For 13 crystals of three elements we tabulate the net spin moments per atom. These are computed results, obtained with r2SCAN using VASP 6.6.1. The crystal structures had been relaxed beforehand with a different method, PBE+U. We include the mean atomic mass for comparison, but it is derived from the formula rather than from the calculations.

\begin{tabular}{lrrr}
\hline
crystal & structure & net moment per atom (μB) & mean atomic mass (u) \\
\hline
CrAg5O4 & Pmn2\_1 & 0.00 & 65.53 \\
NiAg3F6 & Fm-3m & 0.10 & 49.63 \\
Cs3Co5O9 & P31m & 0.23 & 49.26 \\
Sr2Co2O5 & Cc & 0.00 & 41.46 \\
CrPdO3 & C2/c & 0.40 & 41.28 \\
CsCrF5 & Pmc2\_1 & 0.00 & 39.99 \\
CdFeF5 & P2\_1/c & 0.00 & 37.61 \\
CrAgF5 & P2\_1/c & 0.29 & 36.41 \\
Fe2SeO6 & P321 & 0.00 & 31.85 \\
Mn3CoO7 & R-3 & 0.55 & 30.52 \\
Co3P2O9 & I4cm & 0.21 & 27.34 \\
Na3MnO3 & P2\_1/c & 0.00 & 24.56 \\
Al4CoO7 & C2/c & 0.25 & 23.24 \\
\hline
\end{tabular}

Sorting the crystals by net spin moment per atom does not bring any clear order to the mean atomic mass.